**Point defects in crystals that contain molybdenum, with computed defect formation energy and maximum shift of a host atom**

For 10 point defects in crystals that contain molybdenum, the defect formation energy and maximum shift of a host atom were calculated with rev-vdW-DF2, using VASP, and the results are collected in the following table.

| crystal | crystal structure | defect | defect formation energy (eV) | max. shift of a host atom (Å) |
|---|---|---|---|---|
| WMoS4 | P-6m2 | Mo-on-S antisite (next to 3 Mo), −1% biaxial strain in the (0001) plane, cell of 24 atoms | 5.2 | 0.1 |
| Mo2Te3S | P3m1 | H interstitial, cell of 25 atoms | 0.4 | 0.1 |
| MoS2 | P6_3/mmc | Cu interstitial, cell of 25 atoms | 1.4 | 0.2 |
| WMoTe3Se | P3m1 | Mo-on-Te antisite (site 1 of 3), cell of 24 atoms | 3.9 | 0.3 |
| WMoTe2S2 | P3m1 | S vacancy (next to 3 Mo), cell of 23 atoms | 3.6 | 0.0 |
| WMoSe2S2 | P-6m2 | Se-on-Mo antisite, cell of 24 atoms | 5.4 | 0.2 |
| TiMo3S8 | P-6m2 | S vacancy (site 4 of 4), cell of 35 atoms | 3.3 | 0.1 |
| W2Mo2Se7S | Pm | Mo vacancy (next to 6 Se), cell of 23 atoms | 4.8 | 0.5 |
| MoTe2 | P6_3/mmc | F interstitial, +2% biaxial strain in the (0001) plane, cell of 25 atoms | -0.8 | 0.4 |
| Nb2Mo2Se7S | P3m1 | Mo-on-Se antisite (site 1 of 7), cell of 36 atoms | 4.7 | 0.2 |

The defect formation energy and the maximum shift of a host atom appear to vary independently of each other in this set. The highest defect formation energy in the table is found for the Se-on-Mo antisite in WMoSe2S2, at 5.4 eV, and the lowest defect formation energy for the F interstitial in MoTe2, at -0.8 eV. If the crystals that contain tungsten are taken separately, 5 in number, their mean defect formation energy is found to be 4.6 eV, compared with 1.8 eV for the remainder. Neutral defects are considered, and the energies are referred to the pure elements as the source and sink of atoms.